## Fermi velocity, lattice parameter a and band gap of crystals with the half-Heusler structure from calculation

For 19 crystals with the half-Heusler structure, the Fermi velocity, lattice parameter a and band gap given below were calculated with PBE using Quantum ESPRESSO.

| crystal | mean Fermi velocity (×10⁵ m/s) | a (Å) | band gap (eV) |
|---|---|---|---|
| CoNiSi | 1.9 | 5.37 | 0.00 |
| AlCoNi | 1.8 | 5.49 | 0.00 |
| NiPdSi | 4.7 | 5.54 | 0.00 |
| CoMoSi | 1.8 | 5.55 | 0.00 |
| MgAuN | 3.1 | 5.58 | 0.00 |
| MnNiAs | 6.4 | 5.64 | 0.00 |
| PdPtSi | 6.2 | 5.73 | 0.00 |
| MnCoSb | 3.2 | 5.83 | 0.00 |
| MnNiSb | 8.0 | 5.91 | 0.00 |
| HfMoSi | 2.4 | 6.15 | 0.00 |
| MnPdSb | 7.5 | 6.22 | 0.00 |
| MgNiBi | 6.5 | 6.27 | 0.00 |
| HfCoSb | 1.5 | 6.28 | 0.00 |
| HfRuSb | 4.2 | 6.36 | 0.00 |
| CdCuSb | 8.5 | 6.38 | 0.00 |
| HfRhSb | 1.9 | 6.40 | 0.00 |
| HfCuSb | 2.6 | 6.44 | 0.00 |
| HfZnSb | 3.2 | 6.66 | 0.00 |
| KInPd | 4.9 | 7.03 | 0.00 |

The Fermi velocity and the lattice parameter a vary here without a clear connection.